## Films with (001) faces: net spin moment per atom, work function and mean nearest-neighbour distance

The 14 films with (001) faces in the following table are characterised by their net spin moment per atom, work function and mean nearest-neighbour distance, each value being the result of a calculation with PBEsol in VASP 6.6.1.

| crystal | crystal structure | film | net moment per atom (μB) | work function (eV) | mean nearest-neighbour distance (Å) |
|---|---|---|---|---|---|
| EuTe(001) | rock salt | 12.7 Å | 3.494 | 3.11 | 3.153 |
| Ba2EuS3(001) | – | 9 Å, Ba at the surface | 1.139 | 1.94 | 2.838 |
| GdP(001) | – | 8 Å, Gd at the surface | 3.496 | 3.86 | 2.791 |
| CoPt(001) | P2/m | 12.9 Å | 1.089 | 5.42 | 2.538 |
| MnFe2Se3(001) | – | 8 Å, Fe at the surface | 1.844 | 4.46 | 2.505 |
| Co2Pd(001) | – | 12 Å, Co at the surface | 1.310 | 4.34 | 2.469 |
| Co2PdIr(001) | – | 9 Å, Ir at the surface | 1.084 | 5.47 | 2.453 |
| Ni3Ru2(001) | – | 9 Å, Ru at the surface | 0.172 | 5.33 | 2.449 |
| Co3Pd2(001) | C2/m | 4.1 Å | 1.311 | 4.54 | 2.403 |
| Fe2Co(001) | – | 12 Å, Fe at the surface | 2.304 | 4.91 | 2.395 |
| Ni3S2O(001) | – | 14 Å, O at the surface | 0.398 | 5.50 | 2.089 |
| Fe5B3P2(001) | – | 7 Å, P at the surface | 0.522 | 4.98 | 2.012 |
| FeB(001) | Cmcm | 8.9 Å | 0.650 | 5.12 | 1.935 |
| Fe2C(001) | Pnnm | 5.6 Å | 1.211 | 4.61 | 1.865 |

The largest net spin moment per atom in the table belongs to GdP(001) and the smallest to Ni3Ru2(001), the two values being 3.496 μB and 0.172 μB. The work function broadly moves against the net spin moment per atom, so that crystals whose net spin moment per atom is larger tend to have a work function that is smaller. A departure from this tendency is seen for Fe2Co(001) and Ba2EuS3(001). Of the two, Fe2Co(001) has the larger net spin moment per atom, 2.304 μB compared with 1.139 μB, whereas its work function, 4.91 eV, is larger than the 1.94 eV of Ba2EuS3(001). The comparison of CoPt(001) with Fe5B3P2(001) also runs against the trend. With a net spin moment per atom of 1.089 μB, CoPt(001) exceeds the 0.522 μB of Fe5B3P2(001) and thus has the larger net spin moment per atom, but its work function (5.42 eV) is larger than the value of 4.98 eV obtained for Fe5B3P2(001).